Data for crystals of two elements: calculated cohesive energies

This table collects calculated cohesive energies for 12 crystals of two elements. The method throughout is PBE, and the program is the unnamed code. The mean atomic mass is given from the formula of each crystal. No calculation of the structure enters it.

| crystal | structure | cohesive energy (eV/atom) | mean atomic mass (u) |
|---|---|---|---|
| SiF4 | I-43m | 4.99 | 20.8 |
| ZnS | P6_3mc | 2.90 | 48.7 |
| YGa2 | AlB2 type | 3.81 | 76.1 |
| AlIr | CsCl type | 6.31 | 109.6 |
| BN | R3m | 7.02 | 12.4 |
| CdS | Fm-3m | 2.43 | 72.2 |
| BiTe | Fm-3m | 2.54 | 168.3 |
| InN | zinc blende | 3.67 | 64.4 |
| TeO2 | P2_12_12_1 | 3.86 | 53.2 |
| InAs | Fm-3m | 2.68 | 94.9 |
| Na2Te | antifluorite | 2.47 | 57.9 |
| TaSe2 | P-3m1 | 5.26 | 113.0 |

Sorting the table by the cohesive energy leaves the mean atomic mass without any clear pattern.